## Computed density of states near the Fermi level and mean nearest-neighbour distance of selected crystals that contain indium

For 10 crystals that contain indium, the density of states near the Fermi level and mean nearest-neighbour distance were calculated in CP2K with PBE. The results are tabulated here. The column of mean atomic mass comes from the chemical formula alone.

```
crystal             DOS within 0.2 eV of the Fermi level (states/eV per atom)  mean nearest-neighbour distance (Å)  mean atomic mass (u)
InPb (CsCl type)                                                         0.51                               3.4058                   161
Zr4AlIn (P-6m2)                                                          1.03                               2.8973                    84
In3Au7 (C2)                                                              0.28                               2.9021                   172
InRu (CsCl type)                                                         1.17                               2.8118                   108
LiIn2Pt (Heusler)                                                        0.25                               2.8723                   108
InSe (NiAs type)                                                         0.37                               2.9811                    97
In4Ni3Pt (R3)                                                            0.43                               2.6655                   104
Rb2InAuI6 (P4/mmm)                                                       0.12                               3.1944                   124
InCu6Sn (P4/mmm)                                                         0.31                               2.7480                    77
AlInO2 (R-3m)                                                            0.12                               2.1719                    43
```

No clear relation between the density of states near the Fermi level and the mean nearest-neighbour distance is seen in this table.